## Calculated band gap, ionisation energy and electron affinity of films that contain arsenic

I calculated the band gap, ionisation energy and electron affinity of 7 films that contain arsenic with LDA, running VASP, and set out the values in the table below. The crystal structures used here had previously been relaxed with PBE.

| crystal | crystal structure | film | band gap (eV) | ionisation energy (eV) | electron affinity (eV) |
|---|---|---|---|---|---|
| Al3GaInAs5(11-20) | R3m | 4.1 Å | 1.7 | 5.650 | 3.911 |
| GaAs(110) | zinc blende | 4.1 Å | 1.4 | 5.445 | 4.065 |
| Al2AsP(11-20) | R3m | 7.9 Å | 1.2 | 5.729 | 4.517 |
| Mg2AsI(11-20) | R3m | 8.8 Å | 1.2 | 5.278 | 4.084 |
| BeSnAs2(11-20) | R3m | 4.0 Å | 0.8 | 5.414 | 4.657 |
| AlIn2As3(100) | I-4m2 | 6.4 Å | 0.3 | 5.209 | 4.879 |
| InAs(110) | zinc blende | 17.5 Å | 0.2 | 5.039 | 4.810 |

No crystal in the table exceeds Al3GaInAs5(11-20) in band gap (1.7 eV), and none falls below InAs(110) (0.2 eV). There is a tendency, though not a strict one, for the electron affinity to decrease as the band gap increases. I note an exception in AlIn2As3(100) and InAs(110). Although AlIn2As3(100) has a larger band gap (0.3 eV) than InAs(110) (0.2 eV), its electron affinity of 4.879 eV is larger than the 4.810 eV found for InAs(110).